## Calculated ionisation energy, surface energy and band gap of films that contain arsenic

We calculate the ionisation energy, surface energy and band gap of 10 films that contain arsenic with r2SCAN, using VASP, and collect the results in the table below.

| crystal | crystal structure | film | ionisation energy (eV) | surface energy (J/m²) | band gap (eV) |
|---|---|---|---|---|---|
| RbAsF6(11-20) | R-3 | 11.4 Å | 9.914 | 0.1 | 6.44 |
| Al5AsP4(100) | Imm2 | 7.8 Å | 5.950 | 1.0 | 1.75 |
| Al4AsP3(010) | Cm | 7.9 Å | 5.926 | 1.0 | 1.70 |
| AlAs(10-10) | wurtzite | 3.5 Å | 5.909 | 0.6 | 2.92 |
| AlInAs2(11-20) | R3m | 4.2 Å | 5.657 | 0.5 | 2.10 |
| Ga5As2P3(100) | C2 | 17.5 Å | 4.960 | 1.3 | 1.32 |
| Ga4BSb2As3(11-20) | R3m | 8.0 Å | 4.936 | 0.6 | 0.75 |
| GaIn2Sb2As(010) | Imm2 | 13.3 Å | 4.637 | 0.5 | 0.25 |
| CuAsS(100) | Pnma | 11.3 Å | 4.437 | 0.5 | 0.31 |
| CsCd4As3(11-20) | R-3m | 9.0 Å | 4.080 | 0.4 | 0.58 |

In most cases, the crystal with the larger band gap also has the higher ionisation energy. AlAs(10-10) departs from this trend: its band gap is larger than that of Al5AsP4(100) (2.92 eV against 1.75 eV), yet its ionisation energy is lower (5.909 eV against 5.950 eV). Another exception involves AlInAs2(11-20) and Al4AsP3(010). The band gap of AlInAs2(11-20) is larger, at 2.10 eV compared with 1.70 eV, but its ionisation energy of 5.657 eV is lower than the 5.926 eV of Al4AsP3(010).